The table below lists the effective electron mass and band gap of 6 crystals of space group R-3m, all calculated with PBE in Quantum ESPRESSO 7.5. Before any of these values were calculated, the structures were relaxed using PBEsol.

| crystal | electron mass (mₑ) | band gap (eV) |
|---|---|---|
| CsYF4 | 0.5 | 7.08 |
| CuRhO2 | 0.5 | 0.71 |
| CaPbTe2 | 0.2 | 1.48 |
| RbIF2 | 1.4 | 2.52 |
| RbNaI2O8 | 0.6 | 2.35 |
| Si3Ge3N8 | 0.4 | 2.68 |

The band gap spans the range from 0.71 eV for CuRhO2 to 7.08 eV for CsYF4. As far as this table goes, the band gap and the effective electron mass seem to be unrelated.